### Computed values of band gaps: crystals of four elements

The table lists band gaps for 13 crystals of four elements, calculated with PBEsol+U in Quantum ESPRESSO. Lattice parameters and atomic positions come from an earlier relaxation with r2SCAN. The mean atomic mass is not a calculated result. It follows from the chemical formula.

```
crystal,structure,mean atomic mass (u),band gap (eV)
TiSiGeO6,P2,27,4.32
Sr2HfTiO6,I4/m,50,2.94
Ba2HfTiO6,Fm-3m,60,2.61
TiSnPb2O6,Fm-3m,68,2.54
VZnAsO6,Cm,32,2.40
BaCaTi2O6,Amm2,37,2.38
ZrHfTi2O8,Pmmm,41,2.18
TiGe2SnO6,Fm-3m,41,1.80
Ba2VInO6,Fm-3m,54,1.80
Ca2TiPbO6,Amm2,43,1.05
MgZn2CdO4,Pm,41,1.02
Sr2TiPbO6,Amm2,53,0.93
Hg2SiH2O5,Imm2,51,0.82
```

Sorting the entries by band gap does not bring the mean atomic mass into any clear order. Hg2SiH2O5 has the smallest band gap in the table, at 0.82 eV. The largest band gap, 4.32 eV, is found for TiSiGeO6.